# Results for point defects in crystals that contain silicon: density of states near the Fermi level and distance to the site's neighbours

Calculations with PBE in the unnamed plane-wave code yield the density of states near the Fermi level and distance to the site's neighbours of 11 point defects in crystals that contain silicon, which the table collects.

| crystal | crystal structure | defect | DOS within 0.4 eV of the Fermi level (states/eV per atom) | mean distance to neighbours (Å) |
|---|---|---|---|---|
| ZrSi2 | Cmcm | 25% Ge | 0.3 | 2.750 |
| CoNi4Si10 | Immm | 25% Cu | 0.3 | 2.409 |
| Si3Sn | C2/m | As-doped, cell of 32 atoms | 0.2 | 2.545 |
| Ni5Pt3Si8 | Pm | Mn-doped, cell of 32 atoms | 0.3 | 2.545 |
| CoPtSi2 | Pmc2_1 | 25% In | 0.5 | 2.683 |
| MnSi2 | I4/mcm | As-doped, cell of 24 atoms | 0.7 | 2.470 |
| Pt4Si3Ge | Pm | Zn-doped, cell of 32 atoms | 0.2 | 2.679 |
| TaSi2 | Fddd | 25% Zr | 0.3 | 2.914 |
| Ni3PtSi2Ge2 | Amm2 | 25% Sb | 0.4 | 2.547 |
| WSiC2 | P6_3mc | Cr-doped, cell of 32 atoms | 0.4 | 2.000 |
| PdSi | Pnma | Sb-doped, cell of 32 atoms | 0.3 | 2.743 |

The table shows no clear relation between density of states near the Fermi level and distance to the site's neighbours. The distance to the site's neighbours ranges from 2.000 Å for Cr-doped WSiC2 to 2.914 Å for TaSi2 with 25% Zr.